For 7 crystals of space group Amm2 that contain selenium, the Young's modulus, maximum zone-centre phonon frequency without LO shift, mean nearest-neighbour distance and bulk modulus were computed at the PET-MAD-S 1.6 level with UPET. The values are given in the table.

| crystal | Young's modulus (GPa) | max. phonon at Γ, no LO shift (cm⁻¹) | mean nearest-neighbour distance (Å) | bulk modulus (GPa) |
|---|---|---|---|---|
| Mg2Cd2Te3Se | 34.99 | 277.70 | 2.72 | 38.8 |
| MgCd2HgSe4 | 41.69 | 279.98 | 2.62 | 47.5 |
| CdHg3SeS3 | 36.01 | 274.37 | 2.57 | 52.4 |
| Mg3CdSeS3 | 51.07 | 334.82 | 2.48 | 55.9 |
| Zn3CdSeS3 | 69.73 | 313.36 | 2.39 | 65.9 |
| CdCu3SeS3 | 39.76 | 314.71 | 2.30 | 73.7 |
| Be3CdSeS3 | 92.83 | 579.78 | 2.21 | 77.1 |

Crystals with a higher maximum zone-centre phonon frequency without LO shift mostly showed a higher bulk modulus as well. The comparison of Mg2Cd2Te3Se with CdHg3SeS3 ran counter to this: a maximum zone-centre phonon frequency without LO shift of 277.70 cm⁻¹ against 274.37 cm⁻¹ came with a bulk modulus of 38.8 GPa against 52.4 GPa, so the bulk modulus of Mg2Cd2Te3Se was lower.